The maximum shift of a host atom, density of states near the Fermi level and defect formation energy of point defects in crystals that contain germanium

Calculations with PBEsol in VASP gave the maximum shift of a host atom, density of states near the Fermi level and defect formation energy of 16 point defects in crystals that contain germanium, which are collected in the table below.

```
crystal    crystal structure                                             defect  max. shift of a host atom (Å)  DOS within 0.4 eV of the Fermi level (states/eV per atom)  defect formation energy (eV)
Si5GeSn2                 R3m                Si-on-Ge antisite, cell of 32 atoms                           0.04                                                      0.082                         0.049
SiGe2Sn                  R3m  Ge-on-Si antisite (site 2 of 2), cell of 32 atoms                           0.04                                                      0.090                        −0.126
Si3GeSnC3               P3m1                   H interstitial, cell of 33 atoms                           0.24                                                      0.095                         0.233
Si4GeC                  P3m1                 Si-on-C antisite, cell of 24 atoms                           0.32                                                      0.117                        −1.669
Si4GeC3                   Pm                Si-on-Ge antisite, cell of 32 atoms                           0.03                                                      0.134                        −0.253
Si2GeC                  Cmm2          C vacancy (site 2 of 2), cell of 31 atoms                           0.59                                                      0.136                         1.234
GeSn                    P3m1  Sn-on-Ge antisite (site 1 of 3), cell of 24 atoms                           0.19                                                      0.154                        −0.065
Si3Ge3C2                 R3m         Ge vacancy (next to 1 C), cell of 31 atoms                           0.56                                                      0.175                        −0.592
Ge2Sn5C3                P3m1         Sn vacancy (site 1 of 5), cell of 29 atoms                           0.46                                                      0.260                         3.677
GeFe2O4               spinel                        O vacancy, cell of 27 atoms                           0.30                                                      0.360                         2.876
TiGeSb                P4/nmm                  Ge interstitial, cell of 25 atoms                           0.54                                                      0.375                         3.379
NiPdGe                P4/nmm                       Ge vacancy, cell of 23 atoms                           0.06                                                      0.407                         2.738
GeSb2Se4                R-3m                  Se interstitial, cell of 29 atoms                           0.77                                                      0.429                         1.565
CoNiGe4                 R-3m                       Co vacancy, cell of 23 atoms                           0.10                                                      0.440                         1.519
NiRuGe4                 R-3m                Ge-on-Ni antisite, cell of 24 atoms                           0.16                                                      0.455                         1.468
Ti2SiGe                P-6m2                       Si vacancy, cell of 35 atoms                           0.21                                                      0.683                         2.710
```

Of the crystals in the table, the Se interstitial in GeSb2Se4 had the largest maximum shift of a host atom, at 0.77 Å, and the Si-on-Ge antisite in Si4GeC3 the smallest, at 0.03 Å. Across these crystals, the defect formation energy varied without any evident pattern with respect to the maximum shift of a host atom. For the 3 crystals in the table that contain nickel, the maximum shift of a host atom averaged 0.11 Å. The remaining crystals averaged 0.33 Å.

All defects were treated as neutral, and their energies referred to atoms exchanged with the pure elements.